Below are 16 crystals of space group I4mm that contain oxygen. For each, the lattice parameter a and band gap were calculated with LDA, using GPAW 26.7.0.

```
crystal,a (Å),band gap (eV)
BaVZnO4,3.778,0.000
VWO5,5.025,0.000
CuSnO2,3.760,0.000
TiWO5,5.077,0.648
CdSnO2,3.797,0.760
ZrWO5,5.228,1.304
ZnSnO2,3.729,1.342
KNa2CuO2,4.270,1.658
LuMgAlO4,3.686,1.724
WSiO5,4.881,1.748
BaTi2PbO6,5.519,1.815
ZrTiPb2O6,5.606,2.091
WSnO5,5.231,2.271
Mg3PbO4,5.549,2.638
LuMgScO4,3.678,2.696
LuYMgO4,3.694,3.205
```

At the top of the range lies ZrTiPb2O6, with a lattice parameter a of 5.606 Å. At the bottom lies LuMgScO4, with 3.678 Å. For these crystals, the lattice parameter a and the band gap appear to be unrelated. Compare LuMgAlO4 and LuYMgO4. Their lattice parameter a is nearly the same, 3.686 Å and 3.694 Å. Their band gap, however, differs clearly: 1.724 eV and 3.205 eV.